Band gap, ionisation energy and electron affinity for films with (10-11) faces

The table lists 12 films with (10-11) faces with their band gap, ionisation energy and electron affinity. All values were calculated with r2SCAN in VASP 6.6.1. Before these calculations, all structures were relaxed with PBE.

```
crystal          crystal structure             film  band gap (eV)  ionisation energy (eV)  electron affinity (eV)
K3P(10-11)                P6_3/mmc            8.9 Å           0.18                   2.049                    1.87
Lu2O3(10-11)                 P-3m1           10.9 Å           0.21                   1.979                    1.77
Rb2O(10-11)                   R-3m           18.2 Å           0.48                   1.610                    1.13
CaZn2Sb2(10-11)              P-3m1            6.9 Å           0.83                   4.453                    3.62
BaCd2As2(10-11)              P-3m1           10.6 Å           1.00                   3.862                    2.87
BaAg2S2(10-11)               P-3m1           13.5 Å           1.26                   4.967                    3.71
GeO2(10-11)                 P3_221           10.5 Å           1.40                   7.952                    6.55
Li2HfN2(10-11)               P-3m1           10.0 Å           1.47                   3.513                    2.05
In2S3(10-11)                  R-3c            8.2 Å           1.82                   7.057                    5.23
NaSbO3(10-11)                  R-3            4.5 Å           2.85                   6.727                    3.88
C(10-11)                  P6_3/mmc  8.7 Å, H-capped           2.88                   3.310                    0.43
MgSiO3(10-11)                  R-3            8.0 Å           3.79                   5.772                    1.98
```

As a rule, a larger electron affinity comes with a higher ionisation energy. The trend is clear but not strict. Against the trend, the ionisation energy of Lu2O3(10-11) is lower than that of C(10-11), at 1.979 eV against 3.310 eV. This holds although the electron affinity of Lu2O3(10-11) is larger, at 1.77 eV against 0.43 eV. Among these crystals, the electron affinity is largest for GeO2(10-11) (6.55 eV). It is smallest for C(10-11) (0.43 eV).